In this exercise we look at 6 crystals of three elements. For each one, the net spin moment per atom and band gap were calculated with PBE+rVV10L+U, using VASP 6.6.1. A relaxation with PBEsol provided the crystal structures for these calculations.

```
crystal           net moment per atom (μB)  band gap (eV)
FeSbO3 (P4mm)                        1.000          0.758
NbCrO4 (I4_1md)                      0.500          1.866
TaCrO4 (I4_1md)                      0.500          2.206
Na6MnCl8 (Fm-3m)                     0.333          4.112
MnNiO3 (R-3)                         0.200          1.939
TiSbO3 (P4mm)                        0.180          0.000
```

If we sort the crystals by net spin moment per atom, the band gap values come out in no recognisable order. The net spin moment per atom ranges from 0.180 μB for TiSbO3 up to 1.000 μB for FeSbO3.